For 15 crystals of space group C2/c, the maximum atomic spin moment and band gap listed here were calculated with PBE, using VASP. As for the mean atomic mass, it follows from the formula and involves no calculation.

```
crystal     max. spin moment of an atom (μB)  band gap (eV)  mean atomic mass (u)
FeHO2                                    3.7          0.378                  22.2
NaTiSi2O6                                0.8          0.183                  22.3
NiH2SeO5                                 1.6          1.234                  24.4
FeSiO3                                   3.6          0.000                  26.4
TiVO4                                    1.1          0.000                  27.1
Li3Ni2SbO6                               1.5          0.521                  29.7
SrNiSi2O6                                1.6          1.492                  29.8
CdNiSi2O6                                1.6          1.599                  32.3
FeGeO3                                   3.6          0.000                  35.3
Fe4B3                                    1.9          0.000                  36.5
YMn2O4                                   4.4          0.693                  37.5
CdCoO3                                   0.9          0.000                  43.9
Ba2MnO3                                  4.2          0.673                  62.9
RbFeTe2                                  2.9          0.295                  99.1
CsFeTe2                                  3.0          0.326                 111.0
```

Here the band gap and the maximum atomic spin moment appear to vary independently of each other. Averaged over the 4 crystals that contain nickel, the band gap comes to 1.212 eV, while the others average 0.232 eV. With PBE, calculated band gaps usually fall below the measured values. These calculations leave open whether all of the crystals can be made. Some of them exist only on paper.